Calculated band gap on the k-point mesh, formation energy and net spin moment per atom of crystals that contain lead

Listed below are 8 crystals that contain lead together with their band gap on the k-point mesh, formation energy and net spin moment per atom. These values were obtained from PBE+U calculations in VASP. Gaps under 0.1 eV are given as zero. The mean atomic mass is not a calculated result. It follows directly from the chemical formula.

```
crystal      structure  gap on the k-point mesh (eV)  formation energy (eV/atom)  net moment per atom (μB)  mean atomic mass (u)
CrAgPbF6         P-31c                           2.6                      -2.536                     0.333                    53
CoPbF5          P2_1/c                           1.5                      -2.433                     0.000                    52
TaFePb2O6        Fm-3m                           2.5                      -2.203                     0.000                    75
FePb2B2O6       P2_1/c                           2.8                      -2.151                     0.364                    53
ZrCr4Pb5O15       Cmm2                           0.6                      -1.979                     0.000                    63
GdNiPb            Pnma                           0.0                      -0.387                     2.397                   141
Gd12Ni6Pb         Im-3                           0.0                      -0.313                     4.655                   129
Gd3Cu8Pb4       P6_3mc                           0.0                      -0.137                     1.461                   121
```

Separating the 3 crystals that contain gadolinium from the rest gives mean net spin moments per atom of 2.838 μB and 0.139 μB, respectively. As a rule, though not without exceptions, the crystals with the higher mean atomic mass are also those with the larger net spin moment per atom. The tendency is not followed by TaFePb2O6 and FePb2B2O6. Here TaFePb2O6 has the higher mean atomic mass, 75 u compared with 53 u, while its net spin moment per atom of 0.000 μB is smaller than the value of 0.364 μB for FePb2B2O6.